Distance to the site's neighbours, maximum atomic spin moment and change in volume per atom computed for a set of antimony-doped crystals that contain tellurium

For 11 antimony-doped crystals that contain tellurium, the distance to the site's neighbours, maximum atomic spin moment and change in volume per atom were calculated with PBEsol in the unnamed plane-wave code and are given in the table.

| crystal | crystal structure | defect | mean distance to neighbours (Å) | max. spin moment of an atom (μB) | change in volume (%) |
|---|---|---|---|---|---|
| Mg2AlAgTe4 | I-42m | Sb-doped, cell of 40 atoms | 2.733 | 0.21 | 0.08 |
| Mn3Cd2Te5 | R3m | Sb-doped, cell of 30 atoms | 2.679 | 4.28 | −0.97 |
| CdTe | zinc blende | Sb-doped, cell of 32 atoms | 3.009 | 0.17 | 2.09 |
| MnCd3Te4 | Pmm2 | Sb-doped, cell of 32 atoms | 2.722 | 4.09 | −0.51 |
| Mn2TeSe | P-6m2 | Sb-doped, cell of 36 atoms | 2.716 | 3.73 | −0.33 |
| BaTe | rock salt | Sb-doped, cell of 32 atoms | 3.483 | 0.41 | 0.07 |
| Zn4CdTe4Se | Imm2 | Sb-doped, cell of 50 atoms | 2.947 | 0.30 | 0.86 |
| ZnCdTe2 | Cm | Sb-doped, cell of 32 atoms | 3.037 | 0.27 | 2.22 |
| MgZn3Te4 | Pmm2 | Sb-doped, cell of 32 atoms | 3.013 | 0.25 | 2.73 |
| SrGa2Te2Se2 | Cccm | Sb-doped, cell of 28 atoms | 2.625 | 0.27 | 0.69 |
| MnCdTeSe | Cm | Sb-doped, cell of 32 atoms | 2.700 | 3.96 | 0.88 |

The values of maximum atomic spin moment span from 4.28 μB for Sb-doped Mn3Cd2Te5 down to 0.17 μB for Sb-doped CdTe. The maximum atomic spin moment tends to fall as the change in volume per atom rises across the table. An exception appears when Sb-doped MnCdTeSe is compared with Sb-doped Mg2AlAgTe4. With a change in volume per atom of 0.88 % against 0.08 %, Sb-doped MnCdTeSe has the larger change in volume per atom, while its maximum atomic spin moment (3.96 μB) is larger than that of Sb-doped Mg2AlAgTe4 (0.21 μB). Crystals that contain manganese, 4 in number, have a mean maximum atomic spin moment of 4.01 μB, while the rest average 0.27 μB.